The values in this table come from PBE calculations in CP2K and cover the density of states near the Fermi level and maximum zone-centre phonon frequency without LO shift of 9 crystals that contain tin.

<table>
<tr><th>crystal</th><th>structure</th><th>DOS within 0.2 eV of the Fermi level (states/eV per atom)</th><th>max. phonon at Γ, no LO shift (cm⁻¹)</th></tr>
<tr><td>CuAuSn2</td><td>P-3m1</td><td>0.3</td><td>193.1</td></tr>
<tr><td>CrCu2SnS4</td><td>I-42m</td><td>0.4</td><td>359.9</td></tr>
<tr><td>Si2GeSn</td><td>R3m</td><td>0.0</td><td>422.6</td></tr>
<tr><td>Ge2SnPb</td><td>R3m</td><td>0.1</td><td>203.3</td></tr>
<tr><td>SnPb3</td><td>R3m</td><td>0.2</td><td>132.9</td></tr>
<tr><td>CuPd3Sn2</td><td>Immm</td><td>0.4</td><td>184.1</td></tr>
<tr><td>LaPdRuSn2</td><td>I-4m2</td><td>0.8</td><td>206.7</td></tr>
<tr><td>Hf2SnC</td><td>P6_3/mmc</td><td>0.4</td><td>575.5</td></tr>
<tr><td>NiCuSn2</td><td>P-6m2</td><td>0.4</td><td>217.4</td></tr>
</table>

Si2GeSn marks the lower end of the density of states near the Fermi level values with 0.0 states/eV per atom, and LaPdRuSn2 the upper end with 0.8 states/eV per atom. The density of states near the Fermi level does not follow the maximum zone-centre phonon frequency without LO shift in any clear way here. A close match in maximum zone-centre phonon frequency without LO shift (203.3 cm⁻¹ for Ge2SnPb, 206.7 cm⁻¹ for LaPdRuSn2) comes with a clear difference in density of states near the Fermi level (0.1 states/eV per atom for Ge2SnPb, 0.8 states/eV per atom for LaPdRuSn2).